This entry covers 10 crystals that contain germanium. Their mean nearest-neighbour distance and density were calculated with PBEsol, using VASP. The mean atomic mass needs no calculation. The formula fixes it.

```
crystal,mean atomic mass (u),mean nearest-neighbour distance (Å),density (g/cm³)
Ga2CuGeN4 (P-6m2),41.5,1.91,6.32
Zn2GeO3 (P3m1),41.9,1.99,5.30
GeC (WC type),42.3,2.23,6.41
Si3Ge3SnC (Amm2),54.1,2.23,4.88
GaNi9Ge2 (P-3m1),61.9,2.49,9.38
Al3PdPt3Ge (P1),105.7,2.59,12.03
GeSnTe4 (I-4),117.0,2.64,5.75
Si2Ge3SnSb8 (Pm),97.6,2.65,5.54
NbV2WGe8 (Pmmm),80.0,2.65,8.93
Ge3Sn2Te4Se (Cm),104.5,2.81,6.28
```

No clear link between density and mean atomic mass appears here. The highest density here is 12.03 g/cm³, for Al3PdPt3Ge. The lowest is 4.88 g/cm³, for Si3Ge3SnC.

Not every crystal here is known to be makeable. Some of them exist only as calculations.